Listed below are 8 crystals of space group P-6m2 together with their volume per atom and density, each obtained from an r2SCAN calculation in VASP.

| crystal | volume per atom (Å³) | density (g/cm³) |
|---|---|---|
| Mg14ZnSb | 21.79 | 2.5 |
| InNi3Bi | 16.25 | 10.2 |
| Co6NiPt | 11.36 | 11.1 |
| Al5Hg | 17.62 | 5.3 |
| Ni3Ag3Sn2 | 15.69 | 9.8 |
| Na6BiP | 26.76 | 2.9 |
| NaLiSe2 | 22.38 | 3.5 |
| Ta2AsP | 16.58 | 11.7 |

Of the crystals listed, Na6BiP has the largest volume per atom, at 26.76 Å³, and Co6NiPt the smallest volume per atom, at 11.36 Å³. Crystals with a larger volume per atom tend, on the whole, to have a lower density.

An exception is Ta2AsP compared with Ni3Ag3Sn2: although the volume per atom of Ta2AsP is larger (16.58 Å³ against 15.69 Å³), its density is higher (11.7 g/cm³ against 9.8 g/cm³). Mean atomic mass decides the comparison here. At 117 u for Ta2AsP and 92 u for Ni3Ag3Sn2, it more than offsets the larger volume per atom of Ta2AsP, which is why Ta2AsP is denser. Splitting the table, the 3 entries that contain nickel average 14.43 Å³ in volume per atom, compared with 21.03 Å³ for the others.